### Band gaps across crystals that contain gallium

We calculated the band gaps of 12 crystals that contain gallium with HSEsol, using VASP 6.6.1, and collected the results in the table below. The geometries used here had been relaxed with HSE06 first. No calculation was needed for the mean atomic mass. It is fixed by each formula.

\begin{tabular}{lrr}
\hline
crystal & mean atomic mass (u) & band gap (eV) \\
\hline
Ga2O3 (Pbcn) & 37.5 & 4.25 \\
AlGaCu2Te4 (Pc) & 91.8 & 1.44 \\
GaBiO3 (Cm) & 65.3 & 3.33 \\
Al4GaAsP4 (Cm) & 37.6 & 2.08 \\
GaInCu2S4 (I-42m) & 55.0 & 1.36 \\
AgGaS2 (I-42d) & 60.4 & 2.13 \\
GaSiO3 (P-31m) & 29.2 & 5.33 \\
GaCd2AgSe4 (I-42m) & 89.8 & 1.29 \\
AlGa2Ag3S6 (P31c) & 56.9 & 2.00 \\
GaInCd4Ag2Se8 (Amm2) & 92.6 & 1.15 \\
AlGaCu2Te4 (I-4) & 91.8 & 1.56 \\
GaCuTe2 (I-42d) & 97.1 & 1.23 \\
\hline
\end{tabular}

The band gap is largest for GaSiO3 (5.33 eV) and smallest for GaInCd4Ag2Se8 (1.15 eV). On the whole, the mean atomic mass drops as the band gap rises, though not in every case. GaBiO3 and GaInCu2S4 are an exception. GaBiO3 has a larger band gap than GaInCu2S4 (3.33 eV and 1.36 eV), but a higher mean atomic mass (65.3 u and 55.0 u). The 3 crystals that contain oxygen have a mean band gap of 4.30 eV, the rest one of 1.58 eV.